Calculated Fermi velocity, Poisson's ratio and Young's modulus of crystals that contain aluminium

Below are 10 crystals that contain aluminium with their Fermi velocity, Poisson's ratio and Young's modulus, each calculated in VASP 6.6.1 using r2SCAN.

| crystal | structure | mean Fermi velocity (×10⁵ m/s) | Poisson's ratio | Young's modulus (GPa) |
|---|---|---|---|---|
| AlGaCo2 | Heusler | 2.9 | 0.272 | 276.01 |
| AlNiCuIr | Pmmm | 3.9 | 0.324 | 232.97 |
| ScAl | CsCl type | 5.1 | 0.260 | 117.41 |
| AlRu | CsCl type | 5.8 | 0.275 | 302.20 |
| HfAl3 | I4/mmm | 6.9 | 0.182 | 221.37 |
| AlGaNi2 | Heusler | 7.4 | 0.337 | 173.92 |
| MnAl2 | fluorite | 7.5 | 0.349 | 71.49 |
| Al2Ir | antifluorite | 8.9 | 0.364 | 124.79 |
| Al2Pt | antifluorite | 10.4 | 0.358 | 121.73 |
| AlP | WC type | 12.3 | 0.346 | 88.28 |

Crystals with a higher Fermi velocity tend to have a higher Poisson's ratio as well. Exceptions exist, among them HfAl3 and AlNiCuIr. The Fermi velocity of HfAl3 is higher (6.9 ×10⁵ m/s versus 3.9 ×10⁵ m/s), while its Poisson's ratio is lower (0.182 versus 0.324).